Computed change in volume per atom and distance to the site's neighbours for a set of silicon-doped crystals that contain arsenic

The table holds change in volume per atom and distance to the site's neighbours for 18 silicon-doped crystals that contain arsenic. The values come from r2SCAN calculations run in VASP.

| crystal | crystal structure | defect | change in volume (%) | mean distance to neighbours (Å) |
|---|---|---|---|---|
| Al3In2Sb2As3 | R3m | Si-doped, cell of 30 atoms | −1.93 | 2.5216 |
| In4SbAsP2 | P-42m | Si-doped, cell of 32 atoms | −1.63 | 2.5507 |
| Cu3AsS4 | P-43m | Si-doped, cell of 32 atoms | −1.27 | 2.1622 |
| CaAs2O6 | P-31m | Si-doped, cell of 27 atoms | −1.19 | 1.7840 |
| NiAsSe | P2_13 | Si-doped, cell of 24 atoms | −0.93 | 2.3754 |
| AlGa4AsP4 | R3m | Si-doped, cell of 30 atoms | −0.71 | 2.2802 |
| B3SbAs2 | P3m1 | Si-doped, cell of 24 atoms | −0.67 | 2.0619 |
| Al5As3P2 | R3m | Si-doped, cell of 30 atoms | −0.63 | 2.3647 |
| AlGa5As4P2 | Pmm2 | Si-doped, cell of 24 atoms | −0.53 | 2.3396 |
| Ti4As3 | I-43d | Si-doped, cell of 28 atoms | −0.37 | 2.6226 |
| GaAlAs2 | P2/m | Si-doped, cell of 32 atoms | −0.34 | 2.4116 |
| AlIn5As2P4 | P3m1 | Si-doped, cell of 48 atoms | −0.19 | 2.5627 |
| SrIn2As2 | P6_3/mmc | Si-doped, cell of 30 atoms | −0.16 | 2.6166 |
| AlGaAsP | P3m1 | Si-doped, cell of 36 atoms | 0.03 | 2.4034 |
| AlGa2As3 | P3m1 | Si-doped, cell of 24 atoms | 0.31 | 2.4074 |
| AlGaInAs3 | P3m1 | Si-doped, cell of 24 atoms | 0.32 | 2.4330 |
| Al2AsN | P3m1 | Si-doped, cell of 36 atoms | 3.85 | 2.4034 |
| Al3Ga3As2PN3 | P31m | Si-doped, cell of 36 atoms | 5.86 | 1.7793 |

In this table, change in volume per atom and distance to the site's neighbours show no clear relation. Of all entries, Si-doped Al3Ga3As2PN3 has the largest change in volume per atom, at 5.86 %, and Si-doped Al3In2Sb2As3 the smallest, at −1.93 %.